# Crystals that contain carbon: maximum zone-centre phonon frequency without LO shift and minimum optical phonon frequency

In this section we turn to 20 crystals that contain carbon, whose maximum zone-centre phonon frequency without LO shift and minimum optical phonon frequency were calculated with PBEsol using VASP 6.6.1 and are set out in the table below. Of the quantities in the table, only the mean atomic mass is not a calculated result, being given by the formula of each crystal.

<table>
<tr><th>crystal</th><th>structure</th><th>mean atomic mass (u)</th><th>max. phonon at Γ, no LO shift (cm⁻¹)</th><th>min. optical phonon at Γ (cm⁻¹)</th></tr>
<tr><td>Sc2H2C</td><td>I-4m2</td><td>20.8</td><td>1655.8</td><td>158.2</td></tr>
<tr><td>ScAl3C3</td><td>P6_3/mmc</td><td>23.1</td><td>785.5</td><td>69.8</td></tr>
<tr><td>ZrSi4C5</td><td>R3m</td><td>26.4</td><td>900.8</td><td>33.7</td></tr>
<tr><td>SrMgC4</td><td>Cmmm</td><td>26.7</td><td>1931.0</td><td>-171.1</td></tr>
<tr><td>SrCO3</td><td>Pnma</td><td>29.5</td><td>1540.6</td><td>97.8</td></tr>
<tr><td>AlGaCO</td><td>R3m</td><td>31.2</td><td>694.5</td><td>142.9</td></tr>
<tr><td>HfSi5C6</td><td>P3m1</td><td>32.6</td><td>921.0</td><td>15.6</td></tr>
<tr><td>YbC6</td><td>P6_3/mmc</td><td>35.0</td><td>1482.5</td><td>61.4</td></tr>
<tr><td>SnCN2</td><td>R-3m</td><td>39.7</td><td>1897.2</td><td>11.4</td></tr>
<tr><td>Ga2CS</td><td>R3m</td><td>45.9</td><td>621.3</td><td>100.7</td></tr>
<tr><td>Ge2C</td><td>I4_1/amd</td><td>52.4</td><td>592.9</td><td>44.7</td></tr>
<tr><td>K2PtC2</td><td>P-3m1</td><td>59.5</td><td>1794.7</td><td>54.4</td></tr>
<tr><td>SrAs2C</td><td>R-3m</td><td>62.4</td><td>1099.3</td><td>72.2</td></tr>
<tr><td>HfTiSiC</td><td>Pmn2_1</td><td>66.6</td><td>581.9</td><td>79.1</td></tr>
<tr><td>TiHgCO</td><td>P3m1</td><td>69.1</td><td>674.4</td><td>-43.8</td></tr>
<tr><td>Zr4As4C</td><td>I4/mmm</td><td>75.2</td><td>370.2</td><td>-58.0</td></tr>
<tr><td>CsY2AsC</td><td>P4mm</td><td>79.5</td><td>347.5</td><td>43.1</td></tr>
<tr><td>TiTaC</td><td>P3m1</td><td>80.3</td><td>644.3</td><td>168.8</td></tr>
<tr><td>CsLa2AsC</td><td>P4mm</td><td>99.5</td><td>205.2</td><td>-309.0</td></tr>
<tr><td>Lu3PbC</td><td>Pm-3m</td><td>148.8</td><td>452.5</td><td>87.1</td></tr>
</table>

In this table the mean atomic mass does not follow the minimum optical phonon frequency in any evident manner. Averaged over the 4 crystals that contain arsenic, the minimum optical phonon frequency comes to -62.9 cm⁻¹, compared with 56.9 cm⁻¹ for the remainder.

As the table of phonon frequencies is read, it should be kept in mind that a negative number represents an imaginary frequency, which in turn means that the structure cannot be stable in this form. It should be kept in mind that such calculations say nothing about whether every one of these crystals can be made. Some exist only on paper.